Each of the 13 crystals of four elements in the table was calculated with LDA in ABINIT, and the columns give the resulting minimum direct gap, mean nearest-neighbour distance and formation energy.

\begin{tabular}{lrrr}
\hline
crystal & minimum direct gap (eV) & mean nearest-neighbour distance (Å) & formation energy (eV/atom) \\
\hline
Si2SnPbO8 (Cmmm) & 1.173 & 1.83 & -2.170 \\
CaZnSi2O6 (C2/c) & 4.548 & 1.72 & -3.005 \\
Ba2ZrTiO6 (Fm-3m) & 2.399 & 2.15 & -3.594 \\
GaIn2BiO6 (R3) & 2.442 & 2.05 & -1.790 \\
ScAl2In3N6 (P31m) & 1.482 & 1.96 & -0.961 \\
ZrTiSn2O6 (P4mm) & 1.641 & 2.01 & -2.665 \\
ScAl2Ga3N6 (P31m) & 3.007 & 1.91 & -1.318 \\
Al2GaAsP2 (I-4m2) & 1.587 & 2.36 & -0.489 \\
ZrTiPb2O6 (P4mm) & 1.968 & 2.05 & -2.700 \\
ScAlIn2N4 (R-3m) & 2.032 & 2.18 & -0.911 \\
ZrTiPb2O6 (I4mm) & 2.544 & 2.04 & -2.707 \\
Sr2VAlO6 (Fm-3m) & 1.433 & 2.02 & -3.286 \\
ScGaIn2N4 (R-3m) & 1.548 & 2.21 & -0.651 \\
\hline
\end{tabular}

Sorting by minimum direct gap gives no clear order in formation energy.